Crystals that contain oxygen: density, net spin moment per atom and volume per atom

In this experiment 7 crystals that contain oxygen were calculated with LDA+U in GPAW, and their density, net spin moment per atom and volume per atom are set out below.

```
crystal,structure,density (g/cm³),net moment per atom (μB),volume per atom (Å³)
BiFeO3,P4mm,8.2,0.00,12.61
FeH2O2,P-3m1,3.9,0.80,7.68
NiH2O2,P-3m1,4.4,0.40,7.05
CoO2,CdI2 type,5.3,0.33,9.54
ScFeO3,P4mm,4.3,0.00,11.59
CoO,rock salt,6.9,1.50,8.97
Ba2NiWO6,Fm-3m,8.1,0.20,12.58
```

On the whole, the volume per atom is smaller where the net spin moment per atom is larger. A departure from this is found for CoO and NiH2O2. Although the net spin moment per atom of CoO is larger (1.50 μB versus 0.40 μB), its volume per atom is larger (8.97 Å³ versus 7.05 Å³).